## Computed formation energy, maximum zone-centre phonon frequency without LO shift and density for a set of crystals that contain hafnium

The table below gives the formation energy, maximum zone-centre phonon frequency without LO shift and density for 11 crystals that contain hafnium. All values were obtained from MACE-MPA-0 calculations carried out in MACE.

```
crystal             formation energy (eV/atom)  max. phonon at Γ, no LO shift (cm⁻¹)  density (g/cm³)
Sr3HfTi2O9 (Cmmm)                       -3.362                                821.64              5.8
HfCd2SnO6 (P4/mmm)                      -1.851                                779.49              7.6
ZrHfZn2O6 (P4/mmm)                      -2.098                                775.69              5.9
KLaHf2O6 (Amm2)                         -3.454                                762.75              7.4
BaZrHfPbO6 (I-4)                        -3.053                                749.98              8.0
BaSrHfPbO6 (F-43m)                      -2.663                                748.15              7.7
ZrHfSn2O6 (P4/mmm)                      -2.501                                745.14              6.9
HfCuPbO4 (I4mm)                         -1.995                                648.53              8.8
Ba2HfO4 (I4/mmm)                        -3.295                                522.01              7.1
Hf2Ge2TeO (P4mm)                        -0.915                                348.15              9.8
Hf2FePt3 (R-3m)                         -0.717                                309.29             16.5
```

With a density of 16.5 g/cm³, Hf2FePt3 stands at the upper end of the range, while Sr3HfTi2O9, at 5.8 g/cm³, marks the lower end. For the majority of entries, a crystal whose maximum zone-centre phonon frequency without LO shift is higher than that of another has a lower density.

Comparing BaZrHfPbO6 and Ba2HfO4 shows a deviation from this behaviour, since BaZrHfPbO6 combines a higher maximum zone-centre phonon frequency without LO shift (749.98 cm⁻¹ against 522.01 cm⁻¹) with a density that is higher (8.0 g/cm³ against 7.1 g/cm³). A further exception concerns HfCd2SnO6 and ZrHfSn2O6: HfCd2SnO6 has the higher maximum zone-centre phonon frequency without LO shift (779.49 cm⁻¹ against 745.14 cm⁻¹), yet its density of 7.6 g/cm³ is higher than the 6.9 g/cm³ found for ZrHfSn2O6.